### Calculated maximum shift of a host atom and defect formation energy of carbon interstitials

The table below lists the maximum shift of a host atom and defect formation energy of 10 carbon interstitials, as calculated with SevenNet-l3i5 in SevenNet.

```
crystal  crystal structure                            defect  max. shift of a host atom (Å)  defect formation energy (eV)
C                  diamond  C interstitial, cell of 55 atoms                            0.6                           8.9
ZrHf2C3              P-3m1  C interstitial, cell of 25 atoms                            0.3                           3.4
LuYB4C4               P4/m  C interstitial, cell of 41 atoms                            0.7                           3.2
MoGe2               I4/mmm  C interstitial, cell of 28 atoms                            0.3                           2.8
HfMoN2               P-6m2  C interstitial, cell of 37 atoms                            0.7                           2.6
MoSi2               I4/mmm  C interstitial, cell of 28 atoms                            0.2                           2.6
RuO2              P4_2/mnm  C interstitial, cell of 25 atoms                            1.3                           2.2
CaSi2                 R-3m  C interstitial, cell of 25 atoms                            0.7                           1.7
HfC            zinc blende  C interstitial, cell of 33 atoms                            0.6                           0.9
TiAl2                 Cmmm  C interstitial, cell of 37 atoms                            0.1                          -0.1
```

The largest maximum shift of a host atom in the table belongs to the C interstitial in RuO2 (1.3 Å), the smallest to the C interstitial in TiAl2 (0.1 Å). Within this set of crystals, the defect formation energy gives no reliable indication of the maximum shift of a host atom. The defects treated here are neutral. The energies correspond to atoms exchanged with the pure elements.